We report the distance to the site's neighbours, substitution energy and change in volume per atom of 16 point defects in crystals that contain copper. The values were obtained from PET-MAD-S 1.6 calculations in UPET.

| crystal | crystal structure | defect | mean distance to neighbours (Å) | substitution energy (eV) | change in volume (%) |
|---|---|---|---|---|---|
| Cu3AsSe4 | I-42m | Sn-doped, cell of 32 atoms | 2.561 | -1.139 | 1.16 |
| Cu3SbS4 | I-42m | Sn-doped, cell of 32 atoms | 2.432 | -1.058 | -0.21 |
| Cu4Pd | P4_2/m | Li-doped, cell of 40 atoms | 2.609 | -0.522 | 0.10 |
| ScCuSi | P-62m | As-doped, cell of 27 atoms | 2.643 | -0.359 | 0.80 |
| Al4CuPt3 | R3 | Li-doped, cell of 32 atoms | 2.664 | -0.313 | 0.47 |
| Al9CuAg2 | P4/mmm | Zn-doped, cell of 48 atoms | 2.813 | 0.029 | -0.17 |
| GaCd2CuS4 | I-42m | Ag-doped, cell of 40 atoms | 2.551 | 0.181 | 1.42 |
| GaCuSiSe4 | I-4 | Zn-doped, cell of 35 atoms | 2.446 | 0.182 | -0.15 |
| CuSn2Sb3 | Cc | Pb-doped, cell of 36 atoms | 2.950 | 0.236 | 0.48 |
| CuPd | CsCl type | Ag-doped, cell of 32 atoms | 2.609 | 0.370 | 0.39 |
| Na2TiCuS4 | P-6m2 | Ta-doped, cell of 32 atoms | 2.338 | 0.428 | 0.47 |
| Al3Cu2 | I4/mmm | Si-doped, cell of 25 atoms | 2.732 | 0.574 | -0.69 |
| Cu3PSe4 | Pmn2_1 | I-doped, cell of 32 atoms | 2.706 | 0.741 | 2.67 |
| ZrCuSiAs | P4/nmm | Ta-doped, cell of 32 atoms | 2.723 | 1.573 | -1.24 |
| Al2CuRu | P4/mmm | Sn-doped, cell of 32 atoms | 2.816 | 1.659 | 1.77 |
| CuCSN | R3m | Sb-doped, cell of 32 atoms | 2.078 | 1.664 | 3.09 |

Of all crystals listed, Sb-doped CuCSN has the highest substitution energy (1.664 eV), while Sn-doped Cu3AsSe4 has the lowest substitution energy (-1.139 eV). The change in volume per atom does not follow the substitution energy in any clear way here.

All defects are neutral. Their energies refer to atoms exchanged with the pure elements.